Crystals that contain tungsten: band gaps from calculation

For 17 crystals that contain tungsten, the band gaps were calculated with HSE06@PBE in GPAW 26.7.0, and the table gathers the results. Before these calculations, the crystal structures were relaxed with r2SCAN+rVV10. No calculation is behind the mean atomic mass. The formula of each crystal determines it. These results say nothing about whether each crystal can be made. Some of them have so far existed only on paper.

```
crystal      structure  mean atomic mass (u)  band gap (eV)
WCl6             Im-3m                 56.65          3.212
WMoO6               Pm                 46.97          3.117
WO2           P6_3/mmc                 71.95          1.834
W2MoS6            P3m1                 72.89          1.426
WMo3S8            Pmm2                 60.68          1.409
W4TeSe4S3           Pm                106.25          1.365
WMo3Se8           Pmm2                 91.95          1.335
W2Mo2TeSe7          Cm                103.33          1.322
W2MoTe6           P3m1                136.58          1.248
WMo3Te4Se3S         Pm                104.26          1.239
WMo3Te5Se3          Pm                112.22          1.234
WTeSe               Pm                130.14          1.230
W4Te7Se             Cm                142.29          1.188
WMoTe3Se        P2_1/m                123.59          1.163
WMo3Te8           Pmm2                124.37          1.150
W2MoO6            P3m1                 62.18          1.085
W2Mo2Te5Se3       P3m1                119.54          1.054
```

A larger band gap generally goes with a lower mean atomic mass here, although individual crystals may not follow it. W2MoTe6 and W2MoO6 do not fit the pattern. The band gap of W2MoTe6, 1.248 eV, is larger than that of W2MoO6, 1.085 eV, but its mean atomic mass is higher: 136.58 u versus 62.18 u. No other crystal in the table reaches the band gap of WCl6, 3.212 eV, and none falls below that of W2Mo2Te5Se3, 1.054 eV.